## Data brief on point defects in crystals that contain aluminium: maximum shift of a host atom and outward shift of the neighbours

Below are the maximum shift of a host atom and outward shift of the neighbours of 14 point defects in crystals that contain aluminium, each calculated with SevenNet-l3i5+D3(BJ) using SevenNet 0.13.0.

```
crystal     crystal structure                                             defect  max. shift of a host atom (Å)  mean outward shift of neighbours (Å)
InAlN2                  I-42d                        N vacancy, cell of 31 atoms                           0.32                                   0.2
AlN                  wurtzite                       Al vacancy, cell of 35 atoms                           0.22                                   0.2
GaAlN2                   P3m1         Ga vacancy (site 2 of 2), cell of 31 atoms                           0.18                                   0.2
Sc2Al3InN6                 Cm  In-on-Al antisite (site 2 of 3), cell of 36 atoms                           0.15                                   0.1
AlGaO3                    R-3                Ga-on-Al antisite, cell of 40 atoms                           0.07                                   0.1
GaAlAs2                   R3m                As-on-Ga antisite, cell of 28 atoms                           0.06                                   0.1
SrAlGeH                  P3m1                       Sr vacancy, cell of 35 atoms                           0.09                                   0.0
AlCuO2               P6_3/mmc                       Cu vacancy, cell of 31 atoms                           0.04                                   0.0
Hf2VAlO8                  I-4   V-on-Hf antisite (site 1 of 2), cell of 24 atoms                           0.14                                   0.0
LaYAl2O6                  R32                 Y-on-La antisite, cell of 40 atoms                           0.09                                  -0.1
ScAlIn2O6                  R3                Al-on-Sc antisite, cell of 40 atoms                           0.16                                  -0.1
ScAl2N3                    Cm  Al-on-Sc antisite (site 2 of 2), cell of 36 atoms                           0.21                                  -0.2
Al5SbAs3P                 R3m         As vacancy (site 3 of 3), cell of 29 atoms                           0.77                                  -0.4
AlGaAg2S4                 I-4                        S vacancy, cell of 31 atoms                           1.14                                  -0.7
```

Sorting by outward shift of the neighbours does not bring the maximum shift of a host atom into any recognisable order.